## Data set: mean nearest-neighbour distance, in-plane Young's modulus and ionisation energy of single layers

The table below collects the mean nearest-neighbour distance, in-plane Young's modulus and ionisation energy for 13 single layers. Every value comes from an LDA calculation carried out in CP2K.

```
crystal   mean nearest-neighbour distance (Å)  in-plane Young's modulus (N/m)  ionisation energy (eV)
CdBr2                                   2.757                           28.36                     7.4
AlSe                                    2.434                           33.23                     5.1
Sb                                      2.835                           35.91                     5.1
InTe                                    2.780                           46.39                     5.6
In2TeSe                                 2.713                           49.58                     5.3
InS                                     2.500                           60.63                     6.6
Sb2Te2Se                                2.929                           63.54                     5.2
SnSe2                                   2.687                           67.19                     6.1
MoTe2                                   2.706                           88.97                     5.1
TiS3                                    2.231                           91.37                     5.4
MoSe2                                   2.509                          116.60                     5.4
AlN                                     1.779                          117.22                     5.5
B4PN3                                   1.501                          217.71                     5.5
```

No clear trend connects the mean nearest-neighbour distance with the ionisation energy here. A close match in mean nearest-neighbour distance does not imply a close match in ionisation energy, as the comparison of CdBr2 and InTe shows: their mean nearest-neighbour distances are 2.757 Å and 2.780 Å, their ionisation energies 7.4 eV and 5.6 eV.